Using r2SCAN+D3(BJ)-ATM in the unnamed plane-wave code, the mean nearest-neighbour distance, density and minimum direct gap were calculated for 9 crystals that contain zinc, and the results are tabulated below.

| crystal | mean nearest-neighbour distance (Å) | density (g/cm³) | minimum direct gap (eV) |
|---|---|---|---|
| SrCaZn4P4 (C2/m) | 2.5284 | 4.4 | 1.377 |
| Zn3CdSiSnO8 (R3m) | 1.8858 | 6.2 | 1.801 |
| ZnSn3O4 (Pmm2) | 2.0968 | 5.9 | 1.981 |
| ZnTe (zinc blende) | 2.6349 | 5.7 | 1.861 |
| ZnCdTeSe (Pmm2) | 2.5697 | 5.6 | 1.049 |
| MgZnH4O4 (C2/m) | 1.1868 | 3.3 | 4.049 |
| Zn3CdTe4 (P-4m2) | 2.6636 | 5.7 | 1.600 |
| Mg3Zn2O5 (I4/mmm) | 2.0958 | 5.0 | 4.000 |
| Zn4SeS3 (P3m1) | 2.3365 | 4.5 | 2.220 |

Zn3CdTe4 has the largest mean nearest-neighbour distance (2.6636 Å), while MgZnH4O4 has the smallest mean nearest-neighbour distance (1.1868 Å). On the whole, the mean nearest-neighbour distance falls as the minimum direct gap rises. Zn4SeS3 and Zn3CdSiSnO8 run against this: Zn4SeS3 has the larger minimum direct gap (2.220 eV against 1.801 eV), yet its mean nearest-neighbour distance is larger, 2.3365 Å against 1.8858 Å. A similar minimum direct gap does not mean a similar mean nearest-neighbour distance. For MgZnH4O4 and Mg3Zn2O5 the minimum direct gap is 4.049 eV and 4.000 eV, but the mean nearest-neighbour distance is 1.1868 Å and 2.0958 Å.